## Table of density of states near the Fermi level, maximum atomic spin moment and degree of spin polarisation near the Fermi level for crystals that contain germanium

For 9 crystals that contain germanium, density of states near the Fermi level, maximum atomic spin moment and degree of spin polarisation near the Fermi level as calculated with LDA using GPAW. Structures were relaxed beforehand with PBEsol. Mean atomic mass follows from the formula, not from the calculations.

```
crystal             DOS within 0.2 eV of the Fermi level (states/eV per atom)  max. spin moment of an atom (μB)  degree of spin polarisation (%)  mean atomic mass (u)
MgMnGe (P4/nmm)                                                           0.6                              1.82                              0.7                 50.62
CrNiGe (P6_3/mmc)                                                         0.8                              1.45                              3.1                 61.11
Co3W3SiGe2 (P-62m)                                                        1.4                              0.07                              3.9                100.18
CrGe (P2_13)                                                              1.1                              0.46                             16.1                 62.31
CrMoGe2S2 (P2/m)                                                          0.7                              0.80                             24.2                 59.55
CrCoGe (P6_3/mmc)                                                         1.3                              1.30                             36.6                 61.19
SrScFe4Ge4 (C2/m)                                                         1.1                              1.04                             53.6                 64.65
FeGe (P6/mmm)                                                             0.8                              1.20                             62.4                 64.24
VGe2Sn (P-4m2)                                                            0.8                              0.76                             62.4                 78.73
```

- MgMnGe tops the table in maximum atomic spin moment with 1.82 μB, and Co3W3SiGe2 comes last with 0.07 μB.
- On the whole, the larger the maximum atomic spin moment, the lower the mean atomic mass.
- Against the trend, CrCoGe has a larger maximum atomic spin moment than CrMoGe2S2, 1.30 μB against 0.80 μB, while its mean atomic mass of 61.19 u is higher than the 59.55 u of CrMoGe2S2.
- A further exception: although the maximum atomic spin moment of SrScFe4Ge4 (1.04 μB) is larger than that of CrGe (0.46 μB), the mean atomic mass of SrScFe4Ge4 (64.65 u) is higher than that of CrGe (62.31 u).